# Computed density of states near the Fermi level and work function for films with (001) faces

Each row of the table is one of 7 films with (001) faces, and the columns give the density of states near the Fermi level and work function. These values were obtained by calculation with PBEsol+SOC in GPAW 26.7.0. The geometry of each crystal comes from an earlier relaxation with PBEsol, a separate method.

```
crystal,crystal structure,film,DOS within 0.2 eV of the Fermi level (states/eV per atom),work function (eV)
YS(001),–,"11 Å, Y at the surface",0.512,2.5
LuYS2(001),–,"11 Å, Lu at the surface",0.530,2.5
Re2SiGe(001),P2_1,9.7 Å,0.690,4.7
AuPt3Ru(001),–,"14 Å, Au at the surface",1.215,4.8
Pt4Ru(001),–,"14 Å, Pt at the surface",1.250,4.9
Au2Pt4Mo3(001),–,"12 Å, Au at the surface",0.752,5.3
Pt2Mo(001),–,"12 Å, Pt at the surface",0.831,5.5
```

In this table, density of states near the Fermi level and work function tend to move in the same direction, with a higher density of states near the Fermi level in most cases pairing with a larger work function. The trend breaks for AuPt3Ru(001) and Au2Pt4Mo3(001): AuPt3Ru(001) has a higher density of states near the Fermi level (1.215 states/eV per atom, against 0.752 states/eV per atom for Au2Pt4Mo3(001)), but the work function of AuPt3Ru(001) is smaller, at 4.8 eV against 5.3 eV. Judging by density of states near the Fermi level alone, you might expect the trend to hold for Pt4Ru(001) and Pt2Mo(001), since Pt4Ru(001) has the higher density of states near the Fermi level (1.250 states/eV per atom against 0.831 states/eV per atom). It does not hold here either: the work function of Pt4Ru(001), 4.9 eV, is smaller than the 5.5 eV found for Pt2Mo(001). For density of states near the Fermi level, the table runs from 0.512 states/eV per atom for YS(001) up to 1.250 states/eV per atom for Pt4Ru(001). Group the crystals by whether they contain platinum. The 4 that do have a mean density of states near the Fermi level of 1.012 states/eV per atom, the others one of 0.577 states/eV per atom.